For 11 crystals that contain fluorine I computed the minimum direct gaps with GLLB-SC in GPAW, and the results are collected in the table below. Before these calculations, all structures had been relaxed with PBEsol. The mean atomic mass given in the table is derived from the formula alone.

| crystal | structure | mean atomic mass (u) | minimum direct gap (eV) |
|---|---|---|---|
| CaLiAlF6 | P-31c | 20.89 | 13.8 |
| NaPF6 | Fm-3m | 20.99 | 13.0 |
| SrClF | P6_3/mmc | 47.36 | 10.0 |
| KSbF6 | Fm-3m | 34.36 | 9.8 |
| Mg3CdF8 | Pmmm | 28.11 | 8.8 |
| Ba2YTaF12 | C222 | 48.28 | 8.3 |
| NaZnF3 | Pnma | 29.07 | 7.3 |
| CdF2 | fluorite | 50.14 | 6.6 |
| ZnSn2F6 | Immm | 46.31 | 5.5 |
| BaSrNF | R3m | 64.49 | 3.8 |
| BaZnAsF | P4/nmm | 74.16 | 0.5 |

Crystals with a higher mean atomic mass tend to have a smaller minimum direct gap, though the trend is not strict. This does not hold for SrClF and NaZnF3: the mean atomic mass of SrClF is higher (47.36 u compared with 29.07 u), but its minimum direct gap is larger, 10.0 eV against 7.3 eV. Averaged over the 3 entries that contain barium, the minimum direct gap is 4.2 eV, while the remaining crystals average 9.3 eV.

Keep in mind that this kind of calculation says nothing about whether every one of these crystals can be made. Some are known only on paper.